Calculated mean nearest-neighbour distance, maximum zone-centre phonon frequency without LO shift and minimum optical phonon frequency of crystals that contain aluminium

This table lists the mean nearest-neighbour distance, maximum zone-centre phonon frequency without LO shift and minimum optical phonon frequency of 7 crystals that contain aluminium, which I calculated with MACE-MPA-0 in MACE.

\begin{tabular}{lrrrr}
\hline
crystal & structure & mean nearest-neighbour distance (Å) & max. phonon at Γ, no LO shift (cm⁻¹) & min. optical phonon at Γ (cm⁻¹) \\
\hline
AlGaB2P4 & P-42m & 2.11 & 471 & 110.78 \\
Sc2AlIn2N5 & C2/m & 2.19 & 573 & 95.06 \\
LaAl3Au & I4mm & 2.68 & 329 & 70.36 \\
AlNi2Sb & P4mm & 2.46 & 281 & 69.75 \\
Al6As5P & P3m1 & 2.46 & 394 & 45.52 \\
AlBi3O6 & Cm & 2.09 & 615 & -130.38 \\
YAl3InN5 & Imm2 & 2.10 & 670 & -233.73 \\
\hline
\end{tabular}

I see a tendency for crystals with a higher maximum zone-centre phonon frequency without LO shift to have a smaller mean nearest-neighbour distance, with some exceptions. Sc2AlIn2N5 has a higher maximum zone-centre phonon frequency without LO shift than AlGaB2P4 (573 cm⁻¹ against 471 cm⁻¹), yet its mean nearest-neighbour distance is larger (2.19 Å against 2.11 Å). The mean nearest-neighbour distance ranges from 2.09 Å for AlBi3O6 up to 2.68 Å for LaAl3Au. Negative values in the frequency column are imaginary frequencies. They show that the structure, as given, is not stable.